For this report I calculated the density and mean nearest-neighbour distance of 7 crystals of three elements, using PBEsol in VASP, and the results are gathered in the table below. The mean atomic mass is fixed by the formula, so it is not one of the calculated results.

\begin{tabular}{lrrr}
\hline
crystal & density (g/cm³) & mean nearest-neighbour distance (Å) & mean atomic mass (u) \\
\hline
AlGaRh2 (P-3m1) & 9.5 & 2.570 & 75.63 \\
Cu3AsSe4 (Amm2) & 5.7 & 2.372 & 72.68 \\
Ga3PN2 (P6\_3mc) & 5.3 & 2.013 & 44.69 \\
YGa3N4 (Pm-3m) & 6.6 & 2.229 & 44.26 \\
Rb5Br2Cl3 (Immm) & 3.1 & 3.291 & 69.35 \\
Mg3Ni3As4 (P-43m) & 5.0 & 2.431 & 54.87 \\
VCoGe (half-Heusler) & 7.5 & 2.358 & 60.84 \\
\hline
\end{tabular}

The mean nearest-neighbour distance ranges from 2.013 Å for Ga3PN2 up to 3.291 Å for Rb5Br2Cl3. Crystals whose mean nearest-neighbour distance is larger mostly turn out to have a higher mean atomic mass as well. YGa3N4 and Ga3PN2 are a case where the tendency fails, since YGa3N4 has the larger mean nearest-neighbour distance (2.229 Å compared with 2.013 Å) but a mean atomic mass that is lower (44.26 u compared with 44.69 u).